Calculations with Stillinger-Weber in LAMMPS 22 Jul 2025 supplied the Poisson's ratio, transverse speed of sound and longitudinal speed of sound shown here for 9 crystals that contain tellurium. Values of mean atomic mass follow from the formula alone.

| crystal | structure | Poisson's ratio | mean atomic mass (u) | transverse speed of sound (km/s) | longitudinal speed of sound (km/s) |
|---|---|---|---|---|---|
| Zn3CdHgTe5 | Cc | 0.328 | 115 | 1.73 | 3.425 |
| Cd2Hg2Te3S | Pm | 0.328 | 130 | 1.64 | 3.237 |
| CdHg3TeSeS2 | Amm2 | 0.327 | 123 | 1.71 | 3.374 |
| Zn5Te4Se | I-4 | 0.324 | 92 | 2.10 | 4.110 |
| Zn8TeSe2S5 | Pm | 0.324 | 61 | 2.71 | 5.306 |
| CdHgTeS | R3m | 0.322 | 118 | 1.75 | 3.417 |
| ZnCdTe2 | Pmc2_1 | 0.315 | 108 | 1.86 | 3.578 |
| Cd4Te3S | P-43m | 0.286 | 108 | 2.02 | 3.689 |
| Cd4TeSe2S | Pm | 0.263 | 96 | 2.28 | 4.020 |

At 2.71 km/s, the transverse speed of sound of Zn8TeSe2S5 is the highest listed. Cd2Hg2Te3S sits at the other end with 1.64 km/s. Crystals with a higher transverse speed of sound mostly have a higher longitudinal speed of sound as well, though not without exceptions.

CdHgTeS and Zn3CdHgTe5 run against this tendency: CdHgTeS has the higher transverse speed of sound of the two (1.75 km/s against 1.73 km/s), yet its longitudinal speed of sound is lower (3.417 km/s against 3.425 km/s). Mean transverse speed of sound: 1.71 km/s for the 4 crystals that contain mercury, 2.19 km/s for the others.